Computed band gap and effective hole mass for crystals that contain lithium

We used SIESTA 5.4.2 with LDA to calculate the band gap and effective hole mass of 17 crystals that contain lithium. The table shows the values. The crystal structures had been relaxed beforehand with PBE. The mean atomic mass is not a calculated result. It follows from the formula.

| crystal | structure | band gap (eV) | hole mass (mₑ) | mean atomic mass (u) |
|---|---|---|---|---|
| Li5TiP3 | C2/c | 0.6 | 0.949 | 19.50 |
| LiAgPdO2 | Imm2 | 0.6 | 0.753 | 50.65 |
| LiNbS3 | R3c | 0.7 | 0.722 | 39.21 |
| CsLiS2 | P3m1 | 0.8 | 1.994 | 50.99 |
| LiZnN | P-43m | 0.8 | 0.356 | 28.78 |
| Li2Zn2AsP | R3m | 0.9 | 0.146 | 41.76 |
| Li2NbBiO6 | R-3 | 1.1 | 2.171 | 41.18 |
| SrLi2Nb2O7 | I4/mmm | 1.4 | 1.642 | 33.28 |
| Li3PSeS3 | Aem2 | 2.3 | 1.200 | 28.37 |
| NaLiSe | half-Heusler | 2.4 | 0.664 | 36.30 |
| CsLi2AuS2 | C2/m | 2.4 | 1.529 | 67.98 |
| Li7AuO4 | R-3m | 2.5 | 2.124 | 25.80 |
| NaLiTaNbO6 | R3 | 3.1 | 2.843 | 39.98 |
| NaLiTa2O6 | R3 | 3.1 | 2.622 | 48.78 |
| Li2TaNbO6 | Amm2 | 3.2 | 3.073 | 38.37 |
| Li2TaNbO6 | C2/c | 3.7 | 1.574 | 38.37 |
| Na2Li2B2O5 | P1 | 3.9 | 3.485 | 14.68 |

Crystals that contain tantalum (4 of them) have a mean band gap of 3.3 eV, compared with 1.6 eV for the others. There is a tendency for the effective hole mass to increase with the band gap. For NaLiSe and CsLiS2 the order is not as expected. NaLiSe has a larger band gap (2.4 eV against 0.8 eV) and a smaller effective hole mass (0.664 mₑ against 1.994 mₑ). LDA usually gives band gaps smaller than those measured.